Listed below are 11 crystals that contain tin together with their density, formation energy and volume per atom, as calculated with PBE using VASP. Unlike the other columns, the mean atomic mass is obtained from the formula rather than from the calculations.

```
crystal             density (g/cm³)  mean atomic mass (u)  formation energy (eV/atom)  volume per atom (Å³)
Sr2RuSnO6 (P4/mmm)            6.169                  49.1                       -1.95                  13.2
MnSnO3 (R3c)                  6.021                  44.3                       -1.50                  12.2
Mg3SiSn2N6 (P31m)             4.447                  35.2                       -0.47                  13.1
MgSnPb4Te6 (P-3m1)            7.171                 144.8                       -0.45                  33.5
Zn3Pt3Sn2 (Pm)               11.149                 127.3                       -0.35                  19.0
Ti4AlMo2Sn (R-3m)             6.605                  66.1                       -0.29                  16.6
Fe5SnB2 (I4/mcm)              7.571                  52.4                       -0.10                  11.5
Mg3Sn (Cmmm)                  3.426                  47.9                       -0.09                  23.2
CuAuSn8 (C222)                7.890                 121.0                       -0.03                  25.5
Si4Ge3Sn3 (Imm2)              4.420                  68.6                        0.12                  25.8
GaSnPbH (P3m1)                7.535                  99.2                        0.18                  21.9
```

The table shows a tendency for the mean atomic mass to be higher in crystals whose volume per atom is larger. The comparison of Mg3Sn with Ti4AlMo2Sn departs from the trend: the volume per atom is 23.2 Å³ for Mg3Sn and 16.6 Å³ for Ti4AlMo2Sn, but the mean atomic mass is 47.9 u and 66.1 u, so Mg3Sn has the lower value. Of all entries, MgSnPb4Te6 shows the largest volume per atom and Fe5SnB2 the smallest, with values of 33.5 Å³ and 11.5 Å³.